Computed values: elastic constant C12 and shear modulus of crystals of three elements

This table holds calculated elastic constant C12 and shear modulus for 13 crystals of three elements. The method was LDA, run in VASP.

| crystal | structure | C12 (GPa) | shear modulus (GPa) |
|---|---|---|---|
| Na2Ca3Te4 | P-43m | 17.65 | 5 |
| Na2MgHg | P6_3/mmc | 30.40 | 7 |
| ScInSe3 | P6_3/mmc | 79.59 | 15 |
| CdHgS2 | P-4m2 | 44.58 | 17 |
| Pb2SeS | P4/mmm | 66.22 | 33 |
| Al3BSb4 | P-4m2 | 28.20 | 34 |
| LiAlAg2 | Heusler | 84.55 | 40 |
| Al3AsP2 | P3m1 | 54.92 | 45 |
| LiZnP | half-Heusler | 42.57 | 59 |
| MgBe2P2 | P-3m1 | 49.47 | 63 |
| AlAgO2 | R-3m | 93.42 | 69 |
| ZrPtSi | half-Heusler | 138.94 | 69 |
| LiIr2Si | Heusler | 155.06 | 142 |

The elastic constant C12 tends to follow the shear modulus. It is mostly higher where the shear modulus is higher. LiZnP is an exception. Its shear modulus is higher than that of ScInSe3, 59 GPa against 15 GPa. Yet its elastic constant C12 is lower, 42.57 GPa against 79.59 GPa. The tendency fails for MgBe2P2 and LiAlAg2 too. With 63 GPa against 40 GPa, MgBe2P2 has the higher shear modulus. Its elastic constant C12, 49.47 GPa, is lower than the 84.55 GPa found for LiAlAg2. LiIr2Si has the highest shear modulus in the table, at 142 GPa. Na2Ca3Te4 has the lowest, at 5 GPa.